## Summary of minimum optical phonon frequency, mean nearest-neighbour distance and formation energy for crystals of space group C2

The minimum optical phonon frequency, mean nearest-neighbour distance and formation energy of 9 crystals of space group C2 were calculated with SevenNet at the SevenNet-l3i5+D3(BJ) level and are collected in the table.

| crystal | min. optical phonon at Γ (cm⁻¹) | mean nearest-neighbour distance (Å) | formation energy (eV/atom) |
|---|---|---|---|
| Li2TaNbO6 | 35.26 | 2.003 | −2.5642 |
| Si2GePbO8 | 66.23 | 1.686 | −1.9270 |
| In3As2P | 52.98 | 2.595 | −0.1819 |
| YScTa2O8 | 106.92 | 1.962 | −3.2366 |
| In2Cu2Se3S | 47.92 | 2.380 | −0.4238 |
| SnC3O8 | 111.57 | 1.433 | −1.0343 |
| GeC3O8 | 114.49 | 1.414 | −1.0446 |
| Si3CO8 | 73.36 | 1.527 | −2.3049 |
| Zr6TiGeO16 | 47.94 | 1.973 | −3.1474 |

In most cases a crystal with a higher minimum optical phonon frequency has a smaller mean nearest-neighbour distance. The tendency does not hold for In3As2P against Li2TaNbO6: the minimum optical phonon frequency is higher for In3As2P (52.98 cm⁻¹ against 35.26 cm⁻¹), whereas its mean nearest-neighbour distance is larger (2.595 Å against 2.003 Å). Averaged over the 3 crystals that contain carbon, the minimum optical phonon frequency is 99.81 cm⁻¹. For the others it is 59.54 cm⁻¹. At the top end, GeC3O8 reaches a minimum optical phonon frequency of 114.49 cm⁻¹, and at the bottom end Li2TaNbO6 has 35.26 cm⁻¹.